**Computed density of states near the Fermi level, maximum atomic spin moment and degree of spin polarisation near the Fermi level, crystals of two elements**

The table lists the density of states near the Fermi level, maximum atomic spin moment and degree of spin polarisation near the Fermi level of 12 crystals of two elements, calculated with BEEF-vdW in VASP.

```
crystal   structure  DOS within 0.2 eV of the Fermi level (states/eV per atom)  max. spin moment of an atom (μB)  degree of spin polarisation (%)
TiCu3    Cu3Au type                                                      1.391                              0.86                             37.1
Ti3Co4       I4/mmm                                                      1.058                              1.38                             41.7
VCo2           Immm                                                      1.480                              1.02                             38.0
Ti3Cu4       I4/mmm                                                      0.508                              0.34                              3.1
FeCo      CsCl type                                                      0.786                              2.80                             62.3
VO2        P4_2/mnm                                                      0.538                              1.07                             99.5
Ni2Pt     CdI2 type                                                      1.586                              0.75                             76.3
CoPt3    Cu3Au type                                                      1.391                              2.04                             40.1
VO2          rutile                                                      0.536                              1.07                             99.5
CrB2         P6/mmm                                                      0.710                              1.31                             43.0
CoNi        WC type                                                      1.109                              1.73                             73.2
CoNi2     CdI2 type                                                      1.265                              1.74                             75.7
```

No clear link between degree of spin polarisation near the Fermi level and density of states near the Fermi level appears in these data.